### Crystals of three elements: minimum direct gaps

For 11 crystals of three elements, minimum direct gaps were calculated with HSE06@PBE using GPAW. The results are given below. All structures were first relaxed with PBEsol and then used as input. Unlike the other columns, the mean atomic mass does not come from the calculations but from the formula.

| crystal | structure | mean atomic mass (u) | minimum direct gap (eV) |
|---|---|---|---|
| YClO | P4/nmm | 47 | 6.6 |
| Mg2SiO4 | Pbam | 20 | 6.5 |
| ZnSO4 | F-43m | 27 | 6.5 |
| Y2Hf2O7 | C2/m | 59 | 6.1 |
| Mg3ZnO4 | Pm-3m | 25 | 5.2 |
| Mg3ZnO4 | Pmm2 | 25 | 4.5 |
| InPS4 | I-4 | 46 | 3.5 |
| Zn2In2O5 | P6_3/mmc | 49 | 2.5 |
| Al3SbAs2 | Imm2 | 59 | 1.7 |
| Ba2ZnAs2 | Ibam | 98 | 1.3 |
| Nb2Pd3Se8 | Pbam | 87 | 1.1 |

A higher mean atomic mass mostly goes with a smaller minimum direct gap in this table. The tendency does not hold for YClO compared with Mg3ZnO4 (Pm-3m). With mean atomic mass values of 47 u and 25 u, their minimum direct gaps are 6.6 eV and 5.2 eV, so the minimum direct gap of YClO is larger.

Y2Hf2O7 and InPS4 also depart from the tendency. Y2Hf2O7 has the higher mean atomic mass, 59 u compared with 46 u, but its minimum direct gap of 6.1 eV is larger than the 3.5 eV of InPS4. The 7 crystals that contain oxygen have a mean minimum direct gap of 5.4 eV. For the others the mean is 1.9 eV. The minimum direct gap ranges from 1.1 eV for Nb2Pd3Se8 to 6.6 eV for YClO.